Bulk modulus, density and maximum zone-centre phonon frequency without LO shift across crystals that contain tungsten, calculated values

For 16 crystals that contain tungsten I calculated the bulk modulus, density and maximum zone-centre phonon frequency without LO shift with PET-MAD-S 1.6 in UPET 0.3.1. The results are in the table that follows. The mean atomic mass in the table is not a calculated result. It follows directly from the chemical formula.

| crystal | mean atomic mass (u) | bulk modulus (GPa) | density (g/cm³) | max. phonon at Γ, no LO shift (cm⁻¹) |
|---|---|---|---|---|
| Na6WSnO8 (P2) | 35.5 | 71.1 | 4.9 | 767.1 |
| Ca2WMoO8 (I-4) | 40.7 | 85.0 | 5.2 | 913.4 |
| WMoO6 (P2_1) | 47.0 | 68.5 | 5.7 | 996.9 |
| TiWSi4 (C2/m) | 57.3 | 157.4 | 7.0 | 389.2 |
| VWSi3Ge (Cm) | 65.3 | 181.2 | 8.1 | 414.5 |
| WMoSbP3 (Cm) | 82.4 | 149.3 | 8.3 | 433.5 |
| HfWO5 (Pmma) | 63.2 | 199.6 | 8.4 | 975.5 |
| Ir2RuWO8 (Cmm2) | 66.4 | 239.0 | 10.2 | 747.2 |
| IrWO4 (Cmmm) | 73.3 | 257.2 | 11.1 | 730.4 |
| VWCN (Pmn2_1) | 65.2 | 310.8 | 11.3 | 739.2 |
| ZrHf2WC4 (C2/m) | 85.0 | 245.6 | 11.8 | 670.0 |
| VWN (Cm) | 82.9 | 287.5 | 12.3 | 680.1 |
| VW2CN2 (P3m1) | 76.4 | 304.0 | 12.9 | 655.8 |
| AgRu2W (Heusler) | 123.5 | 299.2 | 14.0 | 214.9 |
| Ta2WN3 (P-62m) | 98.0 | 328.5 | 14.5 | 758.4 |
| InW3 (Fm-3m) | 166.6 | 244.5 | 16.4 | 195.5 |

The bulk modulus ranges from 68.5 GPa for WMoO6 to 328.5 GPa for Ta2WN3. Density and bulk modulus broadly move together. Most crystals with a higher density also have a higher bulk modulus. One exception is InW3: its density is higher than that of VWCN (16.4 g/cm³ against 11.3 g/cm³), yet its bulk modulus is lower (244.5 GPa against 310.8 GPa). I split the table into the 3 crystals that contain molybdenum and the remainder. The mean bulk modulus is 100.9 GPa in the first group and 240.4 GPa in the second.